For 6 crystals with the zinc-blende structure, the table gives the density, mean nearest-neighbour distance and band gap as calculated with HSE06 in VASP 6.6.1. Mean atomic masses come straight from the formula, not from the calculations.

| crystal | density (g/cm³) | mean atomic mass (u) | mean nearest-neighbour distance (Å) | band gap (eV) |
|---|---|---|---|---|
| BeO | 3.049 | 13 | 1.6417 | 8.7 |
| BeS | 2.390 | 21 | 2.1003 | 4.1 |
| BeSe | 4.295 | 44 | 2.2271 | 3.5 |
| BeTe | 5.090 | 68 | 2.4371 | 2.7 |
| MgTe | 3.745 | 76 | 2.7966 | 3.3 |
| CaTe | 3.115 | 84 | 3.0734 | 3.8 |

Without exception, the ranking by mean atomic mass matches the ranking by mean nearest-neighbour distance. For BeO 1.6417 Å, BeS 2.1003 Å, BeSe 2.2271 Å, BeTe 2.4371 Å, where a single element moves down its group, the mean nearest-neighbour distance rises every time.